### The mean nearest-neighbour distance and density of crystals of four elements, as calculated

Below, the mean nearest-neighbour distance and density are listed for 12 crystals of four elements. These values were obtained from calculations with PBE in the unnamed plane-wave code.

```
crystal	structure	mean nearest-neighbour distance (Å)	density (g/cm³)
ZrHfSi2O8	I-4	1.75	6.271
Y2ScTiO6	I4/m	2.07	5.059
Ta2WCN2	Pm	2.09	14.163
La2YSc3O9	P4/mmm	2.19	5.376
Ta2WCN2	Amm2	2.22	14.983
PbSbClO2	Cmcm	2.42	6.678
PtWSe2S2	Imm2	2.43	7.508
Zn2CdHgSe4	Pm	2.54	5.894
Ti2Ta2Si3Ge	Pm	2.59	8.018
Al6Sb2As3P	P3m1	2.64	4.587
TaWSi2Ge2	C2/m	2.70	10.409
AgBiAsI	R3m	2.92	7.344
```

In this table, the mean nearest-neighbour distance does not follow the density in any clear way. The mean nearest-neighbour distance is largest for AgBiAsI (2.92 Å) and smallest for ZrHfSi2O8 (1.75 Å). Volumes calculated with PBE are usually slightly larger than measured ones, so the densities come out slightly too low.